On the volume per atom, density and formation energy of crystals that contain gold

Calculations with PET-MAD-S 1.6 in UPET were made for 12 crystals that contain gold, and the volume per atom, density and formation energy obtained from them are listed below. The column with the mean atomic mass did not come from the calculations but from the formulas.

\begin{tabular}{lrrrrr}
\hline
crystal & structure & volume per atom (Å³) & mean atomic mass (u) & density (g/cm³) & formation energy (eV/atom) \\
\hline
Au4C3 & R-3m & 15.5 & 117.70 & 12.6 & 1.687 \\
Rb2YAuCl6 & Fm-3m & 30.5 & 66.95 & 3.6 & -1.967 \\
Sr2Au3PdGe4 & C222 & 20.9 & 116.31 & 9.2 & -0.562 \\
MgAu2GeSe4 & I-42m & 25.3 & 100.84 & 6.6 & -0.378 \\
Rb3Au3Sb2 & R-3m & 33.2 & 136.35 & 6.8 & -0.541 \\
Au3Pd & Fm-3m & 17.2 & 174.33 & 16.9 & -0.035 \\
In3Ag7Au2 & Amm2 & 18.9 & 124.46 & 10.9 & 0.003 \\
Na2YAuBr6 & Fm-3m & 34.6 & 81.13 & 3.9 & -1.452 \\
GaAuTe2 & I-42d & 30.0 & 130.47 & 7.2 & -0.272 \\
AuHgPbP2 & Cm & 23.1 & 133.34 & 9.6 & -0.034 \\
LiCdAu2Pt4 & Pmmm & 16.0 & 161.70 & 16.8 & -0.194 \\
InAu3 & Pmmn & 18.7 & 176.43 & 15.7 & -0.129 \\
\hline
\end{tabular}

The density and the formation energy went largely together: a higher density usually came with a higher formation energy. An exception was found in Au3Pd and Au4C3. Although the density was higher for Au3Pd (16.9 g/cm³) than for Au4C3 (12.6 g/cm³), the formation energy of Au3Pd was lower: -0.035 eV/atom against 1.687 eV/atom. The formation energy ranged from -1.967 eV/atom for Rb2YAuCl6 to 1.687 eV/atom for Au4C3.

It should be kept in mind that some of these crystals existed only on paper, and calculations of this kind did not establish whether each could be made.